## Computed maximum zone-centre phonon frequency without LO shift and formation energy for a set of crystals of space group P3m1 that contain germanium

Listed in this table are 10 crystals of space group P3m1 that contain germanium, together with their maximum zone-centre phonon frequency without LO shift and formation energy. All values were calculated with PET-MAD-S 1.6 using UPET.

| crystal | max. phonon at Γ, no LO shift (cm⁻¹) | formation energy (eV/atom) |
|---|---|---|
| Ge2SnPb4C3 | 543.9 | 1.0419 |
| NbSi2Ge2C | 754.5 | 0.2958 |
| HfSi5Ge3C3 | 824.9 | 0.1983 |
| ZrSi3Ge4 | 474.6 | 0.1340 |
| Ti2GeSnC2 | 702.2 | 0.1155 |
| Si5Ge6Sn | 407.2 | 0.0598 |
| SiGe11 | 383.6 | 0.0203 |
| SiGe3 | 392.3 | 0.0138 |
| Pt7Si2Ge2 | 393.4 | −0.3556 |
| La2InAu2Ge | 164.9 | −0.8540 |

In general, a higher formation energy is accompanied by a higher maximum zone-centre phonon frequency without LO shift, though the relation is not strict. The tendency does not hold for Ge2SnPb4C3 and HfSi5Ge3C3. With a formation energy of 1.0419 eV/atom, Ge2SnPb4C3 lies above HfSi5Ge3C3 at 0.1983 eV/atom, yet the maximum zone-centre phonon frequency without LO shift of Ge2SnPb4C3 is lower, with 543.9 cm⁻¹ against 824.9 cm⁻¹. Of the crystals in the table, Ge2SnPb4C3 has the highest formation energy, at 1.0419 eV/atom, and La2InAu2Ge the lowest, at −0.8540 eV/atom. Taking separately the 4 crystals that contain carbon, one obtains a mean formation energy of 0.4129 eV/atom. The remaining crystals give −0.1636 eV/atom.